### Results for crystals that contain germanium: densities of states near the Fermi level

The table gives densities of states near the Fermi level for 14 crystals that contain germanium, calculated with optB86b-vdW in VASP. The structures used here were relaxed in advance at the r2SCAN level. The mean atomic mass comes from the formula, not from the calculations.

| crystal | structure | DOS within 0.2 eV of the Fermi level (states/eV per atom) | mean atomic mass (u) |
|---|---|---|---|
| SiGeSn | P3m1 | 0.05 | 73.14 |
| Ge3Sn | R3m | 0.07 | 84.15 |
| SiGe | C2/c | 0.14 | 50.36 |
| PtIrSiGe | Pmn2_1 | 0.15 | 122.00 |
| Ge3C | P2_1/m | 0.17 | 57.48 |
| PtGe | Pnma | 0.26 | 133.86 |
| CoIrSiGe | P2_1 | 0.35 | 87.97 |
| GeAs2Te2S2 | I-4m2 | 0.36 | 77.40 |
| Ta3Si2Ge4 | C2 | 0.38 | 98.84 |
| Pd3Pt2Si3Ge2 | P3m1 | 0.41 | 93.89 |
| ScCdGe | P6_3mc | 0.47 | 76.67 |
| MgScGe | P6_3/mmc | 0.48 | 47.30 |
| Pd3Pt2Ge2Sn3 | P3m1 | 0.49 | 121.08 |
| V3Pd3Pt2Ge2 | P3m1 | 1.13 | 100.75 |

V3Pd3Pt2Ge2 has the highest density of states near the Fermi level in the table, at 1.13 states/eV per atom, and SiGeSn the lowest, at 0.05 states/eV per atom. There is no clear relation between the density of states near the Fermi level and the mean atomic mass in this table. Taking the 3 crystals that contain palladium, the density of states near the Fermi level averages 0.68 states/eV per atom, against 0.26 states/eV per atom for the remainder.